The table below lists the elastic constant C12, elastic constant C13, minimum optical phonon frequency and Poisson's ratio of 16 crystals of four elements. All values were calculated with r2SCAN in the unnamed plane-wave code.

```
crystal    structure  C12 (GPa)  C13 (GPa)  min. optical phonon at Γ (cm⁻¹)  Poisson's ratio
LaScAl2O6      P-3m1      129.2      158.9                            109.8             0.32
Cs2TaNbO6     P4/mmm       99.7       99.5                           −377.4             0.22
ZnCd2Se2S      I-4m2       32.7       51.2                             48.4             0.35
ZrHfCO        P4/mmm      221.0       92.5                            161.3             0.26
GaInCdTe4        I-4       21.8       21.1                             48.5             0.26
AlGa2InO6      P-3m1      205.9      129.9                            101.5             0.33
Zr2HfTiN4     P4/mmm      113.9      113.6                            166.9             0.24
KLaSn2O6      P4/mmm       84.6      101.1                             58.5             0.26
CaSn2PbO6     P4/mmm       97.6       96.0                           −121.8             0.27
Lu5Y2GaN8     P4/mmm       85.2       95.9                           −222.1             0.20
Ti2MoCN2      I4/mmm      240.2      130.4                            156.2             0.25
AlInCu2O4      P-3m1       91.8      109.9                             52.7             0.35
NbW2CN2        P-6m2      201.0      190.9                            140.4             0.23
GaIn5SbP5       P3m1       45.9       33.3                             27.3             0.29
GaIn2BiO6         R3      152.0      120.0                            107.3             0.34
Hf3Al2WC2       P3m1       77.0       91.9                             58.5             0.20
```

The elastic constant C13 hardly distinguishes ZrHfCO (92.5 GPa) from Hf3Al2WC2 (91.9 GPa), but the Poisson's ratio does: 0.26 against 0.20. In this table, the elastic constant C13 and the Poisson's ratio show no clear relation to each other.

Readers new to phonon tables should keep in mind that a negative entry does not describe a real vibration. It stands for an imaginary frequency, and its presence shows that the structure is not stable in the form given.